The longitudinal speed of sound, Poisson's ratio and Young's modulus below were calculated for 10 crystals of space group Amm2 with SevenNet-0, using SevenNet 0.13.0. Mean atomic masses are fixed by the formulas and need no calculation.

| crystal | longitudinal speed of sound (km/s) | Poisson's ratio | Young's modulus (GPa) | mean atomic mass (u) |
|---|---|---|---|---|
| TaW3Mo2 | 4.53 | 0.443 | 95.1 | 154 |
| CoIr3Ru2 | 4.78 | 0.408 | 167.4 | 140 |
| FeCoB2 | 7.45 | 0.348 | 250.5 | 34 |
| Mg3CdCu4O8 | 5.32 | 0.318 | 100.3 | 35 |
| In4As3P | 3.67 | 0.316 | 49.5 | 89 |
| Ga4As3P | 4.59 | 0.305 | 74.5 | 67 |
| Al4As3P | 6.16 | 0.294 | 95.1 | 45 |
| Ca8BiSb3O2 | 4.21 | 0.286 | 57.1 | 66 |
| Zr3TiSe8 | 2.59 | 0.284 | 22.4 | 79 |
| Mg3CdH6F2 | 4.96 | 0.230 | 59.2 | 19 |

The longitudinal speed of sound is highest for FeCoB2, at 7.45 km/s, and lowest for Zr3TiSe8, at 2.59 km/s. The Young's modulus is mostly higher where the longitudinal speed of sound is higher. Against this tendency, the longitudinal speed of sound of Al4As3P exceeds that of CoIr3Ru2 (6.16 km/s against 4.78 km/s), while its Young's modulus is lower: 95.1 GPa against 167.4 GPa. Mg3CdH6F2 likewise runs against the trend. Its longitudinal speed of sound of 4.96 km/s is higher than the 4.53 km/s of TaW3Mo2, while its Young's modulus of 59.2 GPa is lower than the 95.1 GPa of TaW3Mo2.